Using r2SCAN in VASP, we obtained the substitution energy and maximum atomic spin moment of 11 molybdenum-doped crystals. The table shows them.

| crystal | crystal structure | defect | substitution energy (eV) | max. spin moment of an atom (μB) |
|---|---|---|---|---|
| MgSe | zinc blende | Mo-doped, cell of 54 atoms | 4.74 | 3.06 |
| Mg3Nb6O11 | P-3m1 | Mo-doped, cell of 40 atoms | 1.50 | 0.75 |
| Ba2LaTaO6 | R-3 | Mo-doped, cell of 40 atoms | 4.02 | 0.77 |
| VSe | Cmcm | Mo-doped, cell of 32 atoms | 2.48 | 2.49 |
| Sn | diamond | Mo-doped, cell of 32 atoms | 3.05 | 1.99 |
| Li2TaSbO6 | R3 | Mo-doped, cell of 40 atoms | 4.29 | 0.80 |
| MgCr5Se8 | F-43m | Mo-doped, cell of 28 atoms | 1.65 | 3.86 |
| YNbO4 | P2/c | Mo-doped, cell of 24 atoms | 3.30 | 0.80 |
| MgTe | wurtzite | Mo-doped, cell of 48 atoms | 4.26 | 3.07 |
| GaP | zinc blende | Mo-doped, cell of 32 atoms | 2.41 | 0.77 |
| CrIr3 | Cu3Au type | Mo-doped, cell of 32 atoms | -0.39 | 2.52 |

Mo-doped MgCr5Se8 has the largest maximum atomic spin moment, 3.86 μB. Mo-doped Mg3Nb6O11 has the smallest maximum atomic spin moment, 0.75 μB. We find no clear link between substitution energy and maximum atomic spin moment in these crystals.

The energies are for neutral defects. Atoms are taken from or given to the pure elements.